All mean nearest-neighbour distance and work function values for the 10 films with (110) faces below were calculated in VASP 6.6.1 at the PBEsol level.

| crystal | crystal structure | film | mean nearest-neighbour distance (Å) | work function (eV) |
|---|---|---|---|---|
| ZrSi2(110) | Cmcm | 7.1 Å | 2.512 | 3.2 |
| YNbPd(110) | I4mm | 6.8 Å | 2.702 | 3.4 |
| MgFeCuMo(110) | P4mm | 7.5 Å | 2.508 | 4.0 |
| ScAuSn(110) | half-Heusler | 9.1 Å | 2.730 | 4.1 |
| Sn(110) | – | 10 Å, Sn at the surface | 2.964 | 4.3 |
| V2RuMo(110) | Heusler | 4.2 Å | 2.423 | 4.6 |
| MnAlNi2(110) | Heusler | 8.1 Å | 2.426 | 4.8 |
| MnFeNi2(110) | Pmmm | 6.0 Å | 2.427 | 4.8 |
| AlPt2Si(110) | – | 9 Å, Si at the surface | 2.574 | 5.0 |
| AlIr(110) | – | 11 Å, Al at the surface | 2.540 | 5.1 |

Of all the crystals in the table, Sn(110) shows the largest mean nearest-neighbour distance (2.964 Å) and V2RuMo(110) the smallest (2.423 Å). No consistent pattern links the mean nearest-neighbour distance to the work function among the crystals listed. Similar mean nearest-neighbour distances, 2.512 Å for ZrSi2(110) and 2.508 Å for MgFeCuMo(110), go here with distinctly different work functions, 3.2 eV and 4.0 eV.